# Calculated volume per atom, effective hole mass and static permittivity of crystals of space group C2/c

The table covers 6 crystals of space group C2/c. Each row gives the volume per atom, effective hole mass and static permittivity as calculated with r2SCAN in the unnamed code.

| crystal | volume per atom (Å³) | hole mass (mₑ) | static relative permittivity |
|---|---|---|---|
| CaZnSi2O6 | 11.10 | 2.41 | 9 |
| ThTi2O6 | 12.16 | 2.39 | 34 |
| CaCdSi2O6 | 12.20 | 2.18 | 9 |
| YNbO4 | 12.31 | 1.82 | 20 |
| VAg3O4 | 14.45 | 1.26 | 10 |
| KSbS2 | 29.85 | 0.89 | 16 |

For this set, knowing the volume per atom tells you little about the static permittivity. CaCdSi2O6 and YNbO4 have nearly the same volume per atom (12.20 Å³ and 12.31 Å³), but clearly different static permittivities: 9 and 20.